Density of states near the Fermi level, change in volume per atom and substitution energy of point defects in crystals that contain indium: calculated values

Below are calculated values of density of states near the Fermi level, change in volume per atom and substitution energy for 6 point defects in crystals that contain indium. All calculations used PBEsol in VASP 6.6.1.

\begin{tabular}{lrrrrr}
\hline
crystal & crystal structure & defect & DOS within 0.4 eV of the Fermi level (states/eV per atom) & change in volume (\%) & substitution energy (eV) \\
\hline
Zr2InN & P6\_3/mmc & Ge-doped, cell of 32 atoms & 0.400 & -1.1 & -0.2 \\
Nb3In & Pm-3n & Sn-doped, cell of 32 atoms & 1.277 & 0.0 & -0.8 \\
Ti2InN & P6\_3/mmc & S-doped, cell of 32 atoms & 0.540 & 3.0 & 2.0 \\
GaInTe2 & R-3m & Pd-doped, cell of 28 atoms & 0.356 & -2.9 & -0.3 \\
In3Au2Sb & R3m & Ag-doped, cell of 24 atoms & 0.370 & 0.1 & 0.5 \\
GaIn2Sb3 & P3m1 & Zn-doped, cell of 24 atoms & 0.151 & -2.3 & 0.2 \\
\hline
\end{tabular}

Most crystals with a larger change in volume per atom also show a higher density of states near the Fermi level. Compare S-doped Ti2InN and Sn-doped Nb3In. The change in volume per atom is 3.0 % for S-doped Ti2InN and 0.0 % for Sn-doped Nb3In, and the density of states near the Fermi level is 0.540 states/eV per atom for S-doped Ti2InN and 1.277 states/eV per atom for Sn-doped Nb3In. The crystal with the larger change in volume per atom thus has the lower density of states near the Fermi level, against the tendency. The change in volume per atom is largest for S-doped Ti2InN, at 3.0 %, and smallest for Pd-doped GaInTe2, at -2.9 %.

Conventions: neutral defects, atoms exchanged with the pure elements.